Density of states near the Fermi level and maximum shift of a host atom of indium interstitials

We consider 6 indium interstitials. Their density of states near the Fermi level and maximum shift of a host atom were calculated at the r2SCAN level with the unnamed code and are listed in the table.

```
crystal,crystal structure,defect,DOS within 0.4 eV of the Fermi level (states/eV per atom),max. shift of a host atom (Å)
In5As4N,R3m,"In interstitial, cell of 31 atoms",0.1,3.2
La4InTe3,I4/mmm,"In interstitial, cell of 33 atoms",0.5,0.4
In2Ir,antifluorite,"In interstitial, cell of 25 atoms",0.4,2.8
Hf2InN,P6_3/mmc,"In interstitial, cell of 33 atoms",0.3,0.9
Ga3InSb2As2,Pmm2,"In interstitial, cell of 33 atoms",0.2,0.3
Sc6In2O,Fm-3m,"In interstitial, cell of 37 atoms",1.0,1.3
```

The values of the density of states near the Fermi level span a range between the In interstitial in In5As4N, at 0.1 states/eV per atom, and the In interstitial in Sc6In2O, at 1.0 states/eV per atom. The data give no clear sign that the density of states near the Fermi level depends on the maximum shift of a host atom.